### Table of maximum atomic spin moment and Fermi velocity for crystals that contain titanium

All 11 crystals that contain titanium in the table were run through FLEUR with LDA (VWN) to obtain their maximum atomic spin moment and Fermi velocity. For the structures, a prior PBE relaxation was used.

```
crystal            max. spin moment of an atom (μB)  mean Fermi velocity (×10⁵ m/s)
TiCoRuW (P4mm)                                 0.37                            2.98
TiW (P4/mmm)                                   0.00                            3.63
TiGa2Ag (Heusler)                              0.04                            2.80
TiMnCo2 (Heusler)                              2.96                            2.65
TiCrN2 (P4/mmm)                                2.19                            4.21
KTiS2 (R-3m)                                   0.25                            2.39
TiNbCoRu (P4mm)                                0.88                            2.51
TiTaCoRu (P4mm)                                0.74                            2.68
TiAl2Ag (Heusler)                              0.00                            2.78
Ti2MnFe (P4/mmm)                               0.33                            3.17
Ti3Mo (Fm-3m)                                  0.00                            2.86
```

Of all entries, TiCrN2 comes out with the highest Fermi velocity (4.21 ×10⁵ m/s) and KTiS2 with the lowest Fermi velocity (2.39 ×10⁵ m/s). For this set, Fermi velocity shows no obvious dependence on maximum atomic spin moment.